We report here the minimum optical phonon frequency, band gap and mean nearest-neighbour distance of 20 crystals of three elements, each calculated with vdW-DF-cx in SIESTA.

\begin{tabular}{lrrrr}
\hline
crystal & structure & min. optical phonon at Γ (cm⁻¹) & band gap (eV) & mean nearest-neighbour distance (Å) \\
\hline
LiSnBi & half-Heusler & 97 & 0.0 & 3.1429 \\
LaFeSi & P4/nmm & 94 & 0.0 & 2.5479 \\
CaSiF6 & Fm-3m & -89 & 7.4 & 1.7874 \\
HfSiO4 & I4\_1/amd & 115 & 5.3 & 1.7194 \\
HfPtSi & half-Heusler & 186 & 1.3 & 2.6263 \\
KMgH3 & cubic perovskite & 187 & 2.6 & 2.1860 \\
NiRuSi2 & P2\_1 & 142 & 0.0 & 2.3849 \\
MgCuSb & P6\_3/mmc & -104 & 0.0 & 2.7273 \\
BaSrF4 & P4/nmm & 64 & 6.7 & 2.5796 \\
ZnFeO2 & P-6m2 & 132 & 0.0 & 1.9982 \\
SiSnAs2 & I-42d & 41 & 0.0 & 2.5318 \\
NbPI & P-6m2 & 21 & 0.0 & 2.6800 \\
SrNbO3 & cubic perovskite & 106 & 0.0 & 2.1817 \\
AlIn2P3 & P-3m1 & 85 & 0.0 & 2.6576 \\
Cs5Br2Cl3 & Cmmm & 30 & 5.1 & 3.5552 \\
LiNbO3 & R-3 & 172 & 3.8 & 1.9430 \\
NbBiO4 & Cmmm & -163 & 1.5 & 2.0477 \\
ScPdP & half-Heusler & 228 & 0.6 & 2.5800 \\
CrSBr & Pmmn & 71 & 0.2 & 2.4155 \\
InB3Sb4 & P-43m & 71 & 0.0 & 2.4101 \\
\hline
\end{tabular}

ScPdP shows the highest minimum optical phonon frequency in the set, 228 cm⁻¹, and NbBiO4 the lowest, -163 cm⁻¹. Comparing the minimum optical phonon frequency with the mean nearest-neighbour distance across the table reveals no clear trend.

Imaginary frequencies appear in the table as negative values. Their presence shows that the structure is dynamically unstable in the form considered.